## Table of elastic constant C13, formation energy and elastic constant C44 for crystals that contain oxygen

Here are the elastic constant C13, formation energy and elastic constant C44 of 13 crystals that contain oxygen, as obtained from MACE-MPA-0 calculations with MACE.

| crystal | C13 (GPa) | formation energy (eV/atom) | C44 (GPa) |
|---|---|---|---|
| K2SrC2O6 (R-3m) | 20.7 | -2.176 | 13.31 |
| Ba2ZnHgO4 (P4/mmm) | 27.6 | -1.868 | 14.54 |
| LiSn2SbO6 (R3) | 41.4 | -1.685 | 44.48 |
| Zn2SeO (P3m1) | 47.2 | -0.950 | 19.00 |
| KLaHfO4 (P4/nmm) | 57.9 | -3.256 | 29.92 |
| Ca2TiGeO6 (R3) | 67.4 | -2.823 | 50.47 |
| YAl2InO6 (R32) | 75.2 | -2.881 | 86.47 |
| Sr2LaIrO6 (R-3) | 78.3 | -2.443 | 28.88 |
| Ga3InB4O12 (R32) | 83.2 | -2.235 | 44.43 |
| InCuSi2O6 (R3) | 83.3 | -2.067 | 36.23 |
| LiAgSb2O6 (R32) | 97.7 | -1.401 | 21.18 |
| LuYO3 (P-3m1) | 107.5 | -3.701 | 87.33 |
| Hf2NbO6 (P-3m1) | 234.0 | -3.268 | 166.68 |

Zn2SeO has the highest formation energy in the table at -0.950 eV/atom, and LuYO3 the lowest formation energy at -3.701 eV/atom. There is a tendency for the elastic constant C44 to be lower where the formation energy is higher. An exception to this is LiSn2SbO6 compared with Sr2LaIrO6. Its formation energy is higher (-1.685 eV/atom against -2.443 eV/atom), and still its elastic constant C44 (44.48 GPa) is higher than that of Sr2LaIrO6 (28.88 GPa). The comparison of LiAgSb2O6 with K2SrC2O6 likewise goes against the trend. The formation energy of LiAgSb2O6 is higher (-1.401 eV/atom vs. -2.176 eV/atom), yet the elastic constant C44 of LiAgSb2O6 is higher (21.18 GPa vs. 13.31 GPa).